## The mean nearest-neighbour distance, density and density of states near the Fermi level of crystals that contain carbon

This table collects calculated values of mean nearest-neighbour distance, density and density of states near the Fermi level for 7 crystals that contain carbon. The calculations used TPSS as implemented in VASP.

```
crystal  structure  mean nearest-neighbour distance (Å)  density (g/cm³)  DOS within 0.2 eV of the Fermi level (states/eV per atom)
Si2GeC      Pmn2_1                                 2.02            3.911                                                        0.1
TaSi2C3       P3m1                                 1.93            6.470                                                        0.4
TiMoC         P3m1                                 2.12            6.889                                                        0.6
TiTaCN      P4/mmm                                 2.18           10.142                                                        0.3
TaVC2         R-3m                                 2.15           10.495                                                        0.4
NbWCN         Pmma                                 2.18           11.809                                                        0.2
Ta2C     CdI2 type                                 2.19           14.953                                                        0.2
```

The density broadly follows the mean nearest-neighbour distance. Compare Si2GeC with TaSi2C3. The mean nearest-neighbour distance is 2.02 Å for Si2GeC and 1.93 Å for TaSi2C3. The density, however, is 3.911 g/cm³ for Si2GeC and 6.470 g/cm³ for TaSi2C3, so it is lower for Si2GeC. The density ranges from 3.911 g/cm³ for Si2GeC to 14.953 g/cm³ for Ta2C. TiTaCN and Ta2C have nearly the same mean nearest-neighbour distance, 2.18 Å and 2.19 Å. Their densities differ clearly, at 10.142 g/cm³ and 14.953 g/cm³.